**Point defects in crystals that contain phosphorus: defect formation energy and maximum gap near the Fermi level**

For 16 point defects in crystals that contain phosphorus I have put together the defect formation energy and maximum gap near the Fermi level below. None of these numbers are measured. They come from PBE calculations run in VASP.

| crystal | crystal structure | defect | defect formation energy (eV) | max. gap near the Fermi level (eV) |
|---|---|---|---|---|
| MgMo2P2O10 | P1 | P vacancy (site 1 of 2), cell of 29 atoms | 1.79 | 1.90 |
| Al2SbP | P-4m2 | Sb-on-P antisite, cell of 32 atoms | 0.76 | 0.70 |
| Ga2In3As2P3 | Cm | P-on-As antisite (site 1 of 2), cell of 30 atoms | -0.08 | 0.21 |
| AlIn3P4 | P-43m | P-on-In antisite, cell of 32 atoms | 2.25 | 0.51 |
| B6P | R-3m | B vacancy (next to 5 B and 1 P), cell of 27 atoms | 4.53 | 0.68 |
| Al8Sb3As2P3 | P3m1 | Sb-on-Al antisite (next to 1 As and 3 Sb), cell of 48 atoms | 1.81 | 0.38 |
| Al5AsP4 | R3m | P-on-Al antisite (site 2 of 5), cell of 70 atoms | 2.70 | 1.12 |
| Al4GaP5 | R3m | Cu interstitial, cell of 31 atoms | 1.87 | 1.40 |
| MgGeP2 | I-42d | P vacancy, cell of 31 atoms | 2.07 | 0.79 |
| Al2Ga3P5 | R3m | Ga-on-Al antisite (site 2 of 2), cell of 30 atoms | 0.42 | 1.60 |
| GaAlP2 | P-4m2 | Ga-on-Al antisite, cell of 32 atoms | 0.41 | 1.65 |
| Al2PN | Cm | P vacancy, −2.25% biaxial strain in the (10-10) plane, cell of 31 atoms | 1.18 | 0.22 |
| Al6AsP5 | Pmm2 | H interstitial, cell of 25 atoms | 1.88 | 0.93 |
| B4P3N | Pmm2 | Li interstitial, cell of 33 atoms | 2.24 | 0.73 |
| Al3GaIn2P6 | Cm | P vacancy (site 4 of 4), cell of 35 atoms | 2.78 | 0.91 |
| FePCl | Pmn2_1 | P-on-Cl antisite, cell of 24 atoms | 0.58 | 0.25 |

The defect formation energy ranges from -0.08 eV for the P-on-As antisite in Ga2In3As2P3 up to 4.53 eV for the B vacancy in B6P. Knowing the defect formation energy of a crystal here tells you little about its maximum gap near the Fermi level. A similar defect formation energy does not guarantee a similar maximum gap near the Fermi level. The P vacancy in MgMo2P2O10 and the Sb-on-Al antisite in Al8Sb3As2P3 sit at 1.79 eV and 1.81 eV, yet their maximum gap near the Fermi level values are 1.90 eV and 0.38 eV.

The defect energies are for neutral defects, with atoms exchanged against the pure elements.